The table below lists the Debye temperature, mean nearest-neighbour distance and elastic constant C33 of 12 elemental crystals, calculated with PET-OMAD-S in UPET 0.3.1.

```
crystal  structure  elastic Debye temperature (K)  mean nearest-neighbour distance (Å)  C33 (GPa)
P             R-3m                         621.22                                2.303         97
Rh             hcp                         453.72                                2.664        477
Si        I4_1/amd                         521.64                                2.478        166
As            R-3m                         294.60                                2.534         59
Ti          P6/mmm                         426.66                                2.670        197
Ru             hcp                         544.12                                2.630        636
Zr             hcp                         244.93                                3.148        156
Be             hcp                        1369.64                                2.202        308
Sc             hcp                         326.62                                3.166         79
Bi            R-3m                         122.24                                3.078         40
Sn        P6_3/mmc                         175.15                                2.825         70
Te          P3_221                         205.83                                2.944         84
```

Ru has the highest elastic constant C33, 636 GPa, and Bi the lowest, 40 GPa. Crystals with a higher elastic constant C33 mostly have a higher Debye temperature as well. An exception is Rh: its elastic constant C33 is higher than that of P (477 GPa against 97 GPa), yet its Debye temperature is lower (453.72 K against 621.22 K).